**Calculated Fermi velocity and maximum atomic spin moment for a set of crystals of three elements**

The table lists the Fermi velocity and maximum atomic spin moment of 8 crystals of three elements, calculated at the rVV10 level with VASP 6.6.1. Structural relaxation preceded the present calculations and was carried out with PBEsol. The mean atomic mass is fixed by the chemical formula and therefore does not depend on the calculations.

```
crystal  structure  mean Fermi velocity (×10⁵ m/s)  max. spin moment of an atom (μB)  mean atomic mass (u)
Fe2CoNi     P4/mmm                             2.1                              2.65                 57.33
MnFe2Co     P4/mmm                             2.1                              2.23                 56.39
MnFe2Co       Cmmm                             2.5                              2.18                 56.39
MnCoPd2       C2/m                             2.8                              3.52                 81.68
Fe2CoPd     P4/mmm                             3.1                              2.74                 69.26
MnAl2Co     P4/mmm                             3.2                              1.51                 41.96
MnAl2Ir     P4/mmm                             4.3                              1.55                 75.28
BaMnAu2     P4/mmm                             4.8                              3.90                146.55
```

With some exceptions, the crystals with a larger maximum atomic spin moment also show a higher mean atomic mass. This tendency is not without exceptions. Although Fe2CoNi has the larger maximum atomic spin moment (2.65 μB against 1.55 μB for MnAl2Ir), its mean atomic mass of 57.33 u is lower than that of MnAl2Ir, 75.28 u. Of all entries, BaMnAu2 shows the largest maximum atomic spin moment, 3.90 μB, whereas the maximum atomic spin moment of MnAl2Co, 1.51 μB, is the smallest.